A table of change in volume per atom and distance to the site's neighbours for silicon-doped crystals that contain nitrogen

The table below lists the change in volume per atom and distance to the site's neighbours of 13 silicon-doped crystals that contain nitrogen, and every value in it was calculated with r2SCAN in VASP.

```
crystal,crystal structure,defect,change in volume (%),mean distance to neighbours (Å)
TaBiSN2,P-6m2,"Si-doped, cell of 30 atoms",-1.73,1.729
Li5NCl2,R-3m,"Si-doped, cell of 32 atoms",9.94,2.400
Ga3AsN2,P3m1,"Si-doped, cell of 24 atoms",4.87,2.278
Ta2Nb3CN4,P3m1,"Si-doped, cell of 40 atoms",2.46,2.376
Y2Sc3N5,Immm,"Si-doped, cell of 30 atoms",4.40,2.551
Al2AsN,P3m1,"Si-doped, cell of 36 atoms",3.85,2.403
Al2PN,P3m1,"Si-doped, cell of 36 atoms",0.11,2.324
Ga2PN,P3m1,"Si-doped, cell of 32 atoms",4.18,2.294
AlGaB4N6,Pm,"Si-doped, cell of 24 atoms",4.09,1.780
HfPN3,Amm2,"Si-doped, cell of 30 atoms",0.99,1.769
Al3Ga2In3N8,P3m1,"Si-doped, cell of 48 atoms",-0.46,1.795
In3P2N,P3m1,"Si-doped, cell of 24 atoms",4.23,2.576
Al2B3N5,R3m,"Si-doped, cell of 40 atoms",-1.23,1.716
```

Reading down the column, we find that the distance to the site's neighbours is largest for Si-doped In3P2N, at 2.576 Å, and smallest for Si-doped Al2B3N5, at 1.716 Å. There is a clear trend between the change in volume per atom and the distance to the site's neighbours. On the whole, the crystals with a larger change in volume per atom also show a larger distance to the site's neighbours. We should not expect the rule to hold for every pair. For Si-doped Ga3AsN2 and Si-doped Al2AsN, the change in volume per atom values are 4.87 % and 3.85 %, so Si-doped Ga3AsN2 has the larger one, but the distance to the site's neighbours values are 2.278 Å and 2.403 Å, and the distance to the site's neighbours of Si-doped Ga3AsN2 is smaller. Another case worth looking at is Si-doped AlGaB4N6, whose change in volume per atom of 4.09 % is larger than the 0.11 % of Si-doped Al2PN, while its distance to the site's neighbours of 1.780 Å is nevertheless smaller than the 2.324 Å we find for Si-doped Al2PN.